## Volume per atom, formation energy and density of crystals of space group I4mm

The values in this table are volume per atom, formation energy and density for 9 crystals of space group I4mm, calculated in VASP at the PBE level. The mean atomic mass in the table is not a calculated result. It follows directly from the formula.

| crystal | volume per atom (Å³) | formation energy (eV/atom) | mean atomic mass (u) | density (g/cm³) |
|---|---|---|---|---|
| YSc3Ga3N7 | 11.44 | -1.00 | 38 | 5.506 |
| CoNiRuSi6 | 13.73 | -0.38 | 43 | 5.202 |
| SrCeNiO4 | 13.11 | -2.39 | 50 | 6.341 |
| TaNbO5 | 19.19 | -2.68 | 51 | 4.374 |
| Rb2TaNbO6 | 17.04 | -2.57 | 54 | 5.271 |
| SrLuGaO4 | 12.62 | -2.65 | 57 | 7.448 |
| CaHfTeO2 | 17.90 | -2.59 | 76 | 7.016 |
| Ge5Te3SeS | 25.73 | -0.10 | 86 | 5.531 |
| Cu2AuPdSn2 | 17.93 | -0.18 | 111 | 10.310 |

Looking at the volume per atom, the range runs from 11.44 Å³ for YSc3Ga3N7 up to 25.73 Å³ for Ge5Te3SeS. If you compare volumes per atom and mean atomic masses, the crystals with the larger volumes per atom mostly also have the higher mean atomic masses. An example that does not fit is CoNiRuSi6 against SrLuGaO4: 13.73 Å³ against 12.62 Å³ in volume per atom, but 43 u against 57 u in mean atomic mass, so the mean atomic mass of CoNiRuSi6 is lower. The volume per atom is almost identical for CaHfTeO2 (17.90 Å³) and Cu2AuPdSn2 (17.93 Å³), while the mean atomic mass is quite different: 76 u against 111 u.